### Change in volume per atom and distance to the site's neighbours of point defects in crystals that contain silver

We calculated the change in volume per atom and distance to the site's neighbours of 17 point defects in crystals that contain silver with PET-OMat-S, using UPET 0.3.1. The table collects the results.

```
crystal        crystal structure                                         defect  change in volume (%)  mean distance to neighbours (Å)
Ag5HgSn2                      Pm                                          5% Pb                 2.974                            3.234
Li2AgSb                     Cmcm                     Te-doped, cell of 32 atoms                 0.551                            3.064
Ag2BrCl                     Imma                     Pb-doped, cell of 32 atoms                 2.800                            2.971
Ag3Sb                       Pmmn  25% Si, +2% biaxial strain in the (010) plane                -2.172                            2.948
YAgGe                      P-62m                     Si-doped, cell of 27 atoms                -0.398                            2.898
AgAu                        R-3m                                       6.25% Zn                -0.574                            2.893
Mg2InAgS4                  I-42m                                       12.5% Bi                 5.789                            2.831
SrAgBiSe3                 P2_1/m                     Hf-doped, cell of 24 atoms                -2.972                            2.743
Ag8SnSe6                  Pmn2_1                     Cd-doped, cell of 30 atoms                 0.296                            2.687
Ag2HgSnTe2Se2               Fmm2                     Ga-doped, cell of 32 atoms                -1.795                            2.579
InAgSe2                    I-42d                                       12.5% Zn                -0.577                            2.546
NaLiAg2O2                   C2/c                     Pb-doped, cell of 24 atoms                 6.737                            2.454
CuAgS                       Cmcm                                       12.5% Zn                 1.503                            2.326
Ag5Pb2O6                   P-31m                                        5.56% N                -0.597                            2.192
GaAgO2                  P6_3/mmc                                          25% N                 0.111                            2.039
Ag2PbO2                     C2/c                                       12.5% Mg                 0.296                            1.913
AgHF2                       R-3m                      S-doped, cell of 32 atoms                 2.558                            1.687
```

The distance to the site's neighbours ranges from 1.687 Å for S-doped AgHF2 up to 3.234 Å for Ag5HgSn2 with 5% Pb. Between the change in volume per atom and the distance to the site's neighbours there is no clear pattern here. Of the crystals here, 4 contain oxygen. The distance to the site's neighbours averages 2.150 Å among them and 2.724 Å among the rest.